### Results for crystals with the Heusler structure: lattice parameter a, elastic constant C11 and formation energy

SevenNet was used to calculate lattice parameter a, elastic constant C11 and formation energy at the SevenNet-0 level for 16 crystals with the Heusler structure, and the table reports the values obtained.

| crystal | a (Å) | C11 (GPa) | formation energy (eV/atom) |
|---|---|---|---|
| AlFeCo2 | 5.7044 | 228.78 | -0.40 |
| TaNbW2 | 6.4892 | 309.76 | -0.17 |
| TiMnCo2 | 5.8544 | 162.75 | -0.31 |
| LiIr2Si | 5.8202 | 283.91 | -0.67 |
| Li2CdGe | 6.4528 | 41.12 | -0.28 |
| CdFeCo2 | 5.9556 | 204.20 | 0.21 |
| MnAu2Sn | 6.7327 | 86.24 | -0.02 |
| Al2CoPt | 5.9302 | 130.48 | -0.79 |
| CoNi2Rh | 5.7428 | 181.29 | 0.14 |
| VFe2Sn | 5.9800 | 173.55 | -0.06 |
| LiGa2Au | 6.4002 | 54.24 | -0.34 |
| BePt2Si | 5.9203 | 176.40 | -0.55 |
| HfNi2Sb | 6.2757 | 152.06 | -0.40 |
| Co2ReSi | 5.7263 | 279.22 | -0.13 |
| MgFeCo2 | 5.8373 | 206.82 | 0.03 |
| ScNi2Sb | 6.2302 | 133.38 | -0.55 |

Formation energy and elastic constant C11 do not follow each other in any evident way here. The highest formation energy in the table belongs to CdFeCo2 (0.21 eV/atom), the lowest to Al2CoPt (-0.79 eV/atom).